The table below lists the band gap and mean nearest-neighbour distance of 9 films that contain indium, all calculated with PBEsol in GPAW.

| crystal | crystal structure | film | band gap (eV) | mean nearest-neighbour distance (Å) |
|---|---|---|---|---|
| InAg(0001) | – | 10 Å, In at the surface | 0.000 | 2.865 |
| Al6In(100) | C2/m | 14.2 Å | 0.000 | 2.790 |
| In3Sn2(001) | – | 11 Å, Sn at the surface | 0.000 | 3.247 |
| Lu2InPd2(100) | P4/mbm | 11.3 Å | 0.000 | 2.795 |
| In3Bi2Sb(100) | – | 8 Å, Bi at the surface | 0.000 | 3.063 |
| AlGaInAs3(11-20) | P3m1 | 6.2 Å | 0.289 | 2.481 |
| InAs(110) | zinc blende | 10.8 Å | 0.641 | 2.619 |
| GaIn2Sb3(11-20) | P3m1 | 9.0 Å | 0.658 | 2.724 |
| Ga3In2As5(100) | C2 | 13.9 Å | 0.828 | 2.520 |

The largest mean nearest-neighbour distance in the table belongs to In3Sn2(001) (3.247 Å), the smallest to AlGaInAs3(11-20) (2.481 Å). On the whole, the mean nearest-neighbour distance is smaller where the band gap is larger. GaIn2Sb3(11-20) and AlGaInAs3(11-20) show that the rule can fail. The band gap is larger for GaIn2Sb3(11-20) (0.658 eV) than for AlGaInAs3(11-20) (0.289 eV), whereas the mean nearest-neighbour distance is larger for GaIn2Sb3(11-20) (2.724 Å) than for AlGaInAs3(11-20) (2.481 Å).